Results for point defects in crystals that contain silicon: distance to the site's neighbours and maximum gap near the Fermi level

The following 11 point defects in crystals that contain silicon were calculated with LDA in VASP, and the table gives their distance to the site's neighbours and maximum gap near the Fermi level.

\begin{tabular}{lrrrr}
\hline
crystal & crystal structure & defect & mean distance to neighbours (Å) & max. gap near the Fermi level (eV) \\
\hline
Si3N4 & P31c & B-doped, cell of 28 atoms & 1.5897 & 4.543 \\
La2Si3O9 & P6\_3/m & Ga-doped, cell of 28 atoms & 1.8278 & 4.426 \\
NiSi3P4 & I-42m & Ga-doped, cell of 32 atoms & 2.3223 & 0.221 \\
TiSi2O6 & C222 & 16.7\% F & 1.7486 & 2.885 \\
Si3Ge3N8 & Pm & Ga-doped, cell of 28 atoms & 1.8552 & 3.254 \\
Na2SiO3 & Cmc2\_1 & Cl-doped, cell of 36 atoms & 2.2636 & 3.555 \\
SiC & wurtzite & N-doped, cell of 36 atoms & 1.8990 & 2.254 \\
SiGe & zinc blende & Sb-doped, cell of 32 atoms & 2.6215 & 0.460 \\
SiSeS & – & P-doped, sheet, cell of 36 atoms & 2.3023 & 0.342 \\
SiO2 & P3\_221 & Ge-doped, cell of 27 atoms & 1.7267 & 5.290 \\
Si3SnO8 & C2/m & B-doped, cell of 36 atoms & 1.8418 & 3.447 \\
\hline
\end{tabular}

In this table the distance to the site's neighbours is largest for Sb-doped SiGe and smallest for B-doped Si3N4, with values of 2.6215 Å and 1.5897 Å. In general, the distance to the site's neighbours is smaller where the maximum gap near the Fermi level is larger. The relation is a tendency, not a rule. A counterexample is Cl-doped Na2SiO3 against TiSi2O6 with 16.7% F: its maximum gap near the Fermi level is larger (3.555 eV against 2.885 eV), but its distance to the site's neighbours of 2.2636 Å is larger than the 1.7486 Å of TiSi2O6 with 16.7% F.